We have now completed PET-OMAD-S calculations in UPET 0.3.1 for 12 crystals of space group Immm that contain selenium, and the table below gives the resulting lattice parameter b and lattice parameter a for each of them.

| crystal | b (Å) | a (Å) |
|---|---|---|
| MgZn2Se3 | 5.343 | 3.7646 |
| Zn2HgSe3 | 5.416 | 3.8118 |
| MgCd2Se3 | 5.576 | 3.9459 |
| MgHg2Se3 | 5.551 | 3.9893 |
| Cd3TeSe2 | 5.782 | 4.0565 |
| BiSbSe3 | 5.865 | 4.0587 |
| Sn3SeS2 | 5.814 | 4.1019 |
| ZnPb2TeSe2 | 5.962 | 4.1323 |
| Pb3SeS2 | 5.978 | 4.2207 |
| CdPb2TeSe2 | 6.045 | 4.2761 |
| Pb3Te2Se | 6.352 | 4.4652 |
| Ba3Se2S | 6.495 | 4.5823 |

There is a general tendency for the lattice parameter b to be larger where the lattice parameter a is larger, even if not every crystal follows it. The comparison between MgHg2Se3 and MgCd2Se3 runs the other way. Although the lattice parameter a of MgHg2Se3 is larger, at 3.9893 Å against 3.9459 Å, its lattice parameter b is smaller, at 5.551 Å against 5.576 Å. The mean lattice parameter a of the 3 crystals that contain magnesium is 3.8999 Å. The crystals that remain have a mean lattice parameter a of 4.1895 Å. The lattice parameter a ranges from 3.7646 Å for MgZn2Se3 up to 4.5823 Å for Ba3Se2S.